## Notes on films that contain cobalt: maximum atomic spin moment and work function

Here are 11 films that contain cobalt. For each one we give the maximum atomic spin moment and work function, calculated with PBEsol in GPAW 26.7.0.

| crystal | crystal structure | film | max. spin moment of an atom (μB) | work function (eV) |
|---|---|---|---|---|
| CoPdGe(100) | P4/nmm | 8.9 Å | 1.13 | 4.72 |
| Al2Co(11-20) | CdI2 type | 4.1 Å | 1.34 | 4.24 |
| FeCoNi(0001) | – | 12 Å, Fe at the surface | 2.30 | 5.31 |
| CoPt(110) | P4/mmm | 9.4 Å | 1.99 | 5.21 |
| AlCo(11-20) | WC type | 8.1 Å | 1.05 | 4.19 |
| Co6Ir(10-11) | R-3 | 4.2 Å | 1.93 | 4.43 |
| FeCo3(001) | – | 8 Å, Fe at the surface | 2.63 | 5.23 |
| FeCo(010) | Cmmm | 16.0 Å | 2.79 | 5.05 |
| Co3Ge2(11-20) | P-6m2 | 7.7 Å | 0.97 | 4.92 |
| CoNi(110) | P4/mmm | 8.6 Å | 1.90 | 4.91 |
| CoNiPd(110) | I4mm | 7.3 Å | 2.00 | 4.96 |

Compare the work function with the maximum atomic spin moment. On the whole, a larger work function comes with a larger maximum atomic spin moment. Co3Ge2(11-20) and Al2Co(11-20) break the pattern. Co3Ge2(11-20) has the larger work function, at 4.92 eV against 4.24 eV. Its maximum atomic spin moment, 0.97 μB, is smaller than the 1.34 μB of Al2Co(11-20). FeCoNi(0001) has the largest work function in the table, at 5.31 eV. AlCo(11-20) has the smallest work function, at 4.19 eV. Co3Ge2(11-20) and CoNi(110) have nearly the same work function, 4.92 eV and 4.91 eV. Their maximum atomic spin moment differs clearly: 0.97 μB against 1.90 μB. Among the crystals that contain iron, 3 in all, the mean work function is 5.20 eV. Among the others it is 4.70 eV.